Hafnium-doped crystals and their calculated distance to the site's neighbours, substitution energy and change in volume per atom

I used VASP with PBEsol to calculate the distance to the site's neighbours, substitution energy and change in volume per atom of 7 hafnium-doped crystals, and the table lists the results.

```
crystal    crystal structure                      defect  mean distance to neighbours (Å)  substitution energy (eV)  change in volume (%)
ZrO2                P4_2/nmc  Hf-doped, cell of 24 atoms                            2.057                      -0.3                  -0.3
Sc2AlGaO6                 R3  Hf-doped, cell of 40 atoms                            2.086                       1.8                   0.8
IrO2                  rutile  Hf-doped, cell of 24 atoms                            2.036                      -7.2                   2.3
Nb3Al                  Pm-3n  Hf-doped, cell of 32 atoms                            3.018                       0.1                   0.7
ZnCu               CsCl type  Hf-doped, cell of 32 atoms                            2.634                       0.8                   2.6
ZrNbO4                 P-4m2  Hf-doped, cell of 24 atoms                            2.053                      -0.3                  -0.3
GaIn2Sb3                P3m1  Hf-doped, cell of 24 atoms                            2.771                       1.2                   0.1
```

- Of the crystals in the table, Hf-doped Sc2AlGaO6 has the highest substitution energy (1.8 eV) and Hf-doped IrO2 the lowest (-7.2 eV).
- As a tendency, the distance to the site's neighbours and the substitution energy rise together: the crystals whose distance to the site's neighbours is larger are mostly those whose substitution energy is higher.
- The tendency does not hold for Hf-doped Nb3Al and Hf-doped Sc2AlGaO6. The distance to the site's neighbours is 3.018 Å for Hf-doped Nb3Al and 2.086 Å for Hf-doped Sc2AlGaO6, so it is larger for Hf-doped Nb3Al, whereas the substitution energy of Hf-doped Nb3Al (0.1 eV) is lower than that of Hf-doped Sc2AlGaO6 (1.8 eV).
- A similar distance to the site's neighbours need not mean a similar substitution energy. Hf-doped IrO2 and Hf-doped ZrNbO4 have distances to the site's neighbours of 2.036 Å and 2.053 Å, but substitution energies of -7.2 eV and -0.3 eV.

The defects are neutral, and their energies refer to atoms exchanged with the pure elements.